This section reports electron affinity and band gap of 6 films that contain tellurium, computed with LDA in VASP 6.6.1. The crystal structures had been relaxed with PBEsol before these calculations.

| crystal | crystal structure | film | electron affinity (eV) | band gap (eV) |
|---|---|---|---|---|
| PtTe2(10-10) | CdI2 type | 3.5 Å | 4.5 | 0.40 |
| GaInTe5(100) | I-4 | 7.9 Å | 4.4 | 1.12 |
| Ge3TeSeS(11-20) | P3m1 | 4.0 Å | 4.2 | 0.81 |
| Mg5Zn5Te6Se4(110) | – | 11 Å, Se at the surface | 4.1 | 1.62 |
| CdTe(10-10) | wurtzite | 4.0 Å | 3.8 | 1.70 |
| MgZnTe2(110) | – | 11 Å, Te at the surface | 3.7 | 2.00 |

At the upper end of the electron affinity range is PtTe2(10-10) with 4.5 eV. At the lower end is MgZnTe2(110) with 3.7 eV. In general, the electron affinity is smaller where the band gap is larger. The relation is a tendency, not a rule. The tendency does not hold for GaInTe5(100) compared with Ge3TeSeS(11-20). With a larger band gap (1.12 eV, against 0.81 eV for Ge3TeSeS(11-20)), GaInTe5(100) has a larger electron affinity, 4.4 eV against 4.2 eV.